Maximum atomic spin moment and maximum gap near the Fermi level across point defects in crystals that contain molybdenum

For 9 point defects in crystals that contain molybdenum, the table gives the maximum atomic spin moment and maximum gap near the Fermi level as PBE calculations in Quantum ESPRESSO 7.5 yield them.

| crystal | crystal structure | defect | max. spin moment of an atom (μB) | max. gap near the Fermi level (eV) |
|---|---|---|---|---|
| CaMoO4 | I4_1/a | 6.25% N | 0.497 | 2.1 |
| MoSe2 | – | 14.3% Fe, sheet | 1.601 | 0.3 |
| Ca2WMoO8 | C2 | 12.5% N | 0.498 | 2.1 |
| MoSeS | – | V-doped, sheet, cell of 36 atoms | 0.331 | 1.2 |
| FeAgMo2O8 | P2 | Cu interstitial, cell of 25 atoms | 3.420 | 0.3 |
| CdMoSnO6 | P312 | H interstitial, cell of 28 atoms | 0.175 | 1.9 |
| CsInWMoO8 | P3m1 | Cs interstitial, cell of 37 atoms | 0.111 | 3.5 |
| MoS2 | – | Mo-on-S antisite, sheet, cell of 36 atoms | 1.526 | 0.7 |
| Ba2Sr2RuMoO8 | Amm2 | Ba vacancy (site 1 of 2), cell of 27 atoms | 0.659 | 0.3 |

On the whole, the maximum atomic spin moment falls as the maximum gap near the Fermi level rises: where the maximum gap near the Fermi level is larger, the maximum atomic spin moment is mostly smaller. Compare Ca2WMoO8 with 12.5% N with V-doped MoSeS: the maximum gap near the Fermi level of Ca2WMoO8 with 12.5% N, 2.1 eV, exceeds that of V-doped MoSeS, 1.2 eV, yet the maximum atomic spin moment of Ca2WMoO8 with 12.5% N, 0.498 μB, is larger than the 0.331 μB of V-doped MoSeS. Averaged over the 6 crystals that contain oxygen, the maximum gap near the Fermi level comes to 1.7 eV, compared with 0.7 eV for the rest.